The table below lists the calculated defect formation energy, maximum shift of a host atom and maximum atomic spin moment of 7 point defects in crystals that contain gallium, obtained with PBE in GPAW.

| crystal | crystal structure | defect | defect formation energy (eV) | max. shift of a host atom (Å) | max. spin moment of an atom (μB) |
|---|---|---|---|---|---|
| GaBAs2 | R3m | Ga-on-As antisite (next to 1 B), cell of 28 atoms | 1.460 | 0.18 | 0.01 |
| Ga7Te10 | R32 | Ga vacancy (site 1 of 3), cell of 33 atoms | 1.083 | 1.43 | 0.05 |
| Al4GaAs5 | Imm2 | Al vacancy (site 1 of 2), cell of 29 atoms | 3.887 | 0.26 | 0.10 |
| Ga3AlAs4 | Cm | As interstitial, cell of 33 atoms | 3.246 | 1.25 | 0.13 |
| Ga2SeS | – | Ga vacancy (next to 1 Ga, 2 S and 1 Se), sheet, cell of 35 atoms | 2.753 | 1.33 | 0.13 |
| CsGaS2 | C2/c | Cs interstitial, cell of 33 atoms | 1.050 | 1.57 | 0.20 |
| MnGa4 | Im-3m | Ga-on-Mn antisite, cell of 30 atoms | 3.865 | 0.07 | 1.15 |

In this set the defect formation energy and the maximum shift of a host atom pull in opposite directions: where the defect formation energy is higher, the maximum shift of a host atom is mostly smaller. The As interstitial in Ga3AlAs4 does not fit this tendency: its defect formation energy is higher than that of the Ga-on-As antisite in GaBAs2 (3.246 eV against 1.460 eV), yet its maximum shift of a host atom is larger (1.25 Å against 0.18 Å). Among these crystals, the Al vacancy in Al4GaAs5 has the highest defect formation energy at 3.887 eV, while the Cs interstitial in CsGaS2 has the lowest at 1.050 eV.

Here the defects carry no charge, and their energies assume that atoms are exchanged with the pure elements.